### Crystals of space group Cmmm that contain silicon: band gap, maximum zone-centre phonon frequency without LO shift and mean nearest-neighbour distance

Let's look at 8 crystals of space group Cmmm that contain silicon. We use SIESTA with WC to calculate their band gap, maximum zone-centre phonon frequency without LO shift and mean nearest-neighbour distance, and the table sums them up. The mean atomic mass in the table doesn't come from the calculations. We get it straight from the formula.

```
crystal,band gap (eV),mean atomic mass (u),"max. phonon at Γ, no LO shift (cm⁻¹)",mean nearest-neighbour distance (Å)
HfSi,0.00,103.29,317.91,2.7129
NbSi,0.00,60.50,406.86,2.5895
ZrSi,0.00,59.65,329.65,2.7348
TiSi,0.00,37.98,363.90,2.6220
SnSiO4,1.60,35.13,820.34,1.8487
ZrSiO4,1.27,30.55,836.93,1.8583
SiGeO4,2.52,27.45,868.75,1.8163
TiSiO4,1.01,23.32,853.05,1.8314
```

The table shows a clear tendency. Crystals whose band gap is larger mostly have a mean nearest-neighbour distance that is smaller. SnSiO4 breaks this: its band gap is 1.60 eV against 1.01 eV for TiSiO4, so it has the larger band gap, yet its mean nearest-neighbour distance of 1.8487 Å is larger than the 1.8314 Å of TiSiO4. The 4 crystals that contain oxygen have a mean band gap of 1.60 eV, and the others have one of 0.00 eV.